### Computed defect formation energy, outward shift of the neighbours and maximum shift of a host atom for a set of titanium vacancies

The following table gives the defect formation energy, outward shift of the neighbours and maximum shift of a host atom of 11 titanium vacancies, as calculated in MACE 0.3.16 with MACE-MPA-0.

```
crystal    crystal structure                                                                  defect  defect formation energy (eV)  mean outward shift of neighbours (Å)  max. shift of a host atom (Å)
TiC                rock salt                                            Ti vacancy, cell of 31 atoms                         7.613                                 0.068                           0.07
Ti2O               CdI2 type                                            Ti vacancy, cell of 26 atoms                        -0.587                                 0.091                           0.09
TiSi2O6                 C222                                            Ti vacancy, cell of 35 atoms                        16.631                                -0.040                           0.09
Zr2Ti3                    Cm                              Ti vacancy (site 4 of 6), cell of 29 atoms                         1.909                                 0.007                           0.13
TiMo3N4                P-6m2  Ti vacancy, +1.5% biaxial strain in the (0001) plane, cell of 31 atoms                         2.970                                 0.069                           0.13
TiAl2                   Pmmn                                            Ti vacancy, cell of 23 atoms                         1.550                                -0.040                           0.17
BaSrTi2O6               Pmm2                                            Ti vacancy, cell of 29 atoms                        13.855                                 0.141                           0.31
KLaTi2O6              P4/mmm                                            Ti vacancy, cell of 39 atoms                        14.005                                 0.103                           0.31
ZrTiO4                 I-4m2                                            Ti vacancy, cell of 29 atoms                        13.718                                 0.164                           0.55
ZrHf2TiO8                I-4                                            Ti vacancy, cell of 47 atoms                        14.343                                 0.582                           0.59
MgTiO3                  C2/m                                            Ti vacancy, cell of 29 atoms                        12.345                                 0.182                           0.90
```

Splitting the table by whether the crystals contain zirconium gives 3 crystals with a mean outward shift of the neighbours of 0.251 Å, and a mean of 0.072 Å for the rest. In most cases, a larger maximum shift of a host atom goes together with a larger outward shift of the neighbours. Comparing the Ti vacancy in TiAl2 with the Ti vacancy in Ti2O shows an exception. The maximum shift of a host atom of the Ti vacancy in TiAl2 is larger (0.17 Å against 0.09 Å), while its outward shift of the neighbours is smaller (-0.040 Å against 0.091 Å).